**A table of crystals that contain selenium with band gaps**

Here are 8 crystals that contain selenium. We calculated their band gaps with LDA, using FLEUR. Structures first, then these numbers. The structures were relaxed with PBEsol. The mean atomic mass is here for reference. It's fixed by the formula, not computed.

```
crystal     structure  band gap (eV)  mean atomic mass (u)
La2Se2O          Pnma           1.59                    90
ZrZnCu2Se4      I-42m           0.74                    75
ZnCdSe2           R3m           0.49                    84
Mg4As2Se        P-6m2           0.48                    47
Pb2TeSe          R-3m           0.38                   155
InTlSe2        I4/mcm           0.36                   119
Hg2SeS         P6_3mc           0.00                   128
VSe2           rutile           0.00                    70
```

The band gap doesn't tell you much about the mean atomic mass here. They aren't related in any clear way.